## Antimony-doped crystals that contain carbon compared by distance to the site's neighbours, change in volume per atom and substitution energy

Each row of the table belongs to one of 9 antimony-doped crystals that contain carbon and shows its distance to the site's neighbours, change in volume per atom and substitution energy, as MACE calculates them with MACE-MPA-0.

| crystal | crystal structure | defect | mean distance to neighbours (Å) | change in volume (%) | substitution energy (eV) |
|---|---|---|---|---|---|
| MgCN2 | P6_3/mmc | Sb-doped, cell of 72 atoms | 2.3641 | −0.468 | 3.52 |
| Ti2SnC | P6_3/mmc | Sb-doped, +1.6% biaxial strain in the (0001) plane, cell of 32 atoms | 3.0763 | −0.260 | −0.07 |
| SnGeSiC | R3m | Sb-doped, cell of 28 atoms | 2.3061 | 0.092 | 0.70 |
| La3AlC | Pm-3m | Sb-doped, cell of 40 atoms | 3.6880 | 0.345 | −2.07 |
| Ge3C | R3m | Sb-doped, cell of 48 atoms | 2.3553 | 1.242 | 0.55 |
| Si4GeC3 | Amm2 | Sb-doped, cell of 32 atoms | 2.4517 | 2.095 | 1.59 |
| Si2GeSnC2 | Imm2 | Sb-doped, cell of 30 atoms | 2.1456 | 2.712 | 2.19 |
| SiC | zinc blende | Sb-doped, cell of 32 atoms | 2.0968 | 2.857 | 3.59 |
| Sc4C3 | I-43d | Sb-doped, cell of 28 atoms | 2.6603 | 7.582 | 1.38 |

In most cases, a crystal with a higher substitution energy shows a smaller distance to the site's neighbours. The tendency does not hold for Sb-doped MgCN2 and Sb-doped SnGeSiC. Although Sb-doped MgCN2 has a higher substitution energy (3.52 eV against 0.70 eV), its distance to the site's neighbours is larger than that of Sb-doped SnGeSiC (2.3641 Å against 2.3061 Å). Sb-doped Si4GeC3 and Sb-doped Ge3C also break the tendency: Sb-doped Si4GeC3 has the higher substitution energy, 1.59 eV against 0.55 eV, but its distance to the site's neighbours of 2.4517 Å is larger than the 2.3553 Å of Sb-doped Ge3C. The substitution energy ranges from −2.07 eV for Sb-doped La3AlC to 3.59 eV for Sb-doped SiC.

The calculations treat the defects as neutral and take the pure elements as the source and sink of exchanged atoms.